## Band gap and formation energy computed for a set of crystals of space group C2/m

This table holds the band gap and formation energy for 6 crystals of space group C2/m. None of it is measured: the numbers were computed with HSE06, using the unnamed code. The mean atomic mass is not a calculated result. It follows directly from the formula.

```
crystal      band gap (eV)  formation energy (eV/atom)  mean atomic mass (u)
Pb5SeS4               0.84                       -0.57                 124.3
CoRu5Sn6              0.00                       -0.19                 106.4
Fe2Ni4Pt3             0.00                       -0.37                 103.5
CdSn5S6               0.57                       -0.39                  74.9
Pd3PtSi8              0.00                       -0.33                  61.6
ScGa4In3O12           3.65                       -2.05                  43.0
```

The formation energy and the band gap mostly move in opposite directions here, with a few crystals out of step.